Calculated gap between filled and empty levels, outward shift of the neighbours and defect formation energy of oxygen vacancies

Calculated with PBEsol in VASP, the gap between filled and empty levels, outward shift of the neighbours and defect formation energy of 17 oxygen vacancies are collected in the table below.

| crystal | crystal structure | defect | gap between filled and empty levels (eV) | mean outward shift of neighbours (Å) | defect formation energy (eV) |
|---|---|---|---|---|---|
| MgV2O6 | C2/m | O vacancy (3-fold site), cell of 26 atoms | 0.078 | 0.1 | 4.528 |
| TiO2 | Pbcn | O vacancy, cell of 23 atoms | 0.149 | 0.1 | 5.501 |
| Li2TaNbO6 | R3 | O vacancy (site 1 of 2), cell of 39 atoms | 0.397 | 0.1 | 6.329 |
| ScTaO4 | Cmmm | O vacancy (next to 1 Sc and 2 Ta), −1.6% biaxial strain in the (001) plane, cell of 23 atoms | 0.146 | 0.0 | 6.386 |
| ZrO2 | P2_1/c | O vacancy (3-fold site), cell of 23 atoms | 0.525 | 0.0 | 0.958 |
| Sr2HfO4 | P4_2/ncm | O vacancy (site 3 of 3), cell of 27 atoms | 0.639 | 0.0 | 6.794 |
| GeSnO4 | Pnc2 | O vacancy (next to 2 Ge and 1 Sn), cell of 23 atoms | 1.311 | 0.0 | 4.132 |
| SiGeSn2O8 | C2 | O vacancy (site 3 of 4), cell of 23 atoms | 2.721 | -0.1 | 3.397 |
| Zn2Al3InO8 | Cm | O vacancy (site 5 of 8), cell of 27 atoms | 2.081 | -0.1 | 4.305 |
| SnSiO4 | Cmmm | O vacancy (next to 1 Si and 2 Sn), +2% biaxial strain in the (001) plane, cell of 23 atoms | 2.127 | -0.1 | 3.596 |
| HfSiSn2O8 | Cmm2 | O vacancy (site 1 of 4), cell of 23 atoms | 1.567 | -0.1 | 4.325 |
| CaTeO4 | I4_1/a | O vacancy, cell of 23 atoms | 2.180 | -0.2 | 0.988 |
| SiGeO4 | Cmmm | O vacancy (next to 1 Ge and 2 Si), +2% biaxial strain in the (001) plane, cell of 23 atoms | 3.009 | -0.2 | 4.811 |
| Zr2HfSiO8 | I-4 | O vacancy (4-fold site), cell of 23 atoms | 2.152 | -0.2 | 5.853 |
| SiCO4 | P2_1 | O vacancy (site 3 of 4), cell of 23 atoms | 5.336 | -0.2 | 4.918 |
| SiO2 | P6_322 | O vacancy (site 1 of 2), cell of 35 atoms | 5.331 | -0.3 | 0.850 |
| CsPH2O4 | P2_1/m | O vacancy (site 1 of 3), cell of 31 atoms | 5.382 | -1.0 | 3.609 |

At 5.382 eV, the gap between filled and empty levels of the O vacancy in CsPH2O4 is the largest in the set. That of the O vacancy in MgV2O6, 0.078 eV, is the smallest. Crystals with a larger gap between filled and empty levels mostly have a smaller outward shift of the neighbours.

The tendency does not hold for the O vacancy in Li2TaNbO6 and the O vacancy in ScTaO4. Of the two, the O vacancy in Li2TaNbO6 has the larger gap between filled and empty levels (0.397 eV against 0.146 eV), while its outward shift of the neighbours is larger: 0.1 Å against 0.0 Å. Although the gap between filled and empty levels of the O vacancy in SiCO4 (5.336 eV) is close to that of the O vacancy in CsPH2O4 (5.382 eV), the outward shifts of the neighbours are clearly apart, -0.2 Å and -1.0 Å. The 7 crystals that contain silicon have a mean gap between filled and empty levels of 3.178 eV, the others one of 1.289 eV.

For the defects, which are neutral, the energies assume that atoms are exchanged with the pure elements.